# Calculated density of states near the Fermi level and Fermi velocity of elemental crystals

The table below lists the density of states near the Fermi level and Fermi velocity of 15 elemental crystals, all calculated with PBE+SOC in Elk 10.4.9. The structures themselves come from an earlier relaxation with PBEsol, not from the method used for the properties.

```
crystal  structure  DOS within 0.2 eV of the Fermi level (states/eV per atom)  mean Fermi velocity (×10⁵ m/s)
Ag             fcc                                                       0.27                            14.2
In           Pm-3m                                                       0.53                            13.3
Al        P6_3/mmc                                                       0.41                            13.1
Au             fcc                                                       0.30                            12.9
Cu             fcc                                                       0.30                            10.9
Mg             hcp                                                       0.41                            10.0
Ir             fcc                                                       0.91                             7.4
Ru             fcc                                                       1.06                             6.9
Rh             fcc                                                       1.30                             6.0
Co             fcc                                                       1.13                             3.7
Y              fcc                                                       1.47                             3.7
Co        P6_3/mmc                                                       0.89                             3.0
Ni             fcc                                                       1.58                             2.9
Sc             fcc                                                       1.86                             2.7
Gd             fcc                                                       2.70                             2.1
```

Crystals with a higher density of states near the Fermi level tend to have a lower Fermi velocity, although the trend is not strict. Not every pair follows this pattern. Compare In and Cu: In has the higher density of states near the Fermi level, 0.53 states/eV per atom to 0.30 states/eV per atom, and still its Fermi velocity, 13.3 ×10⁵ m/s, is higher than the 10.9 ×10⁵ m/s of Cu. Comparing Rh with Co (P6_3/mmc) gives another counterexample. The density of states near the Fermi level of Rh, at 1.30 states/eV per atom, is higher than the 0.89 states/eV per atom of Co (P6_3/mmc), whereas its Fermi velocity, at 6.0 ×10⁵ m/s, is higher than the 3.0 ×10⁵ m/s found for Co (P6_3/mmc). At one end of the range is Ag, whose Fermi velocity is highest in the table at 14.2 ×10⁵ m/s, and at the other end is Gd, whose Fermi velocity is lowest, at 2.1 ×10⁵ m/s.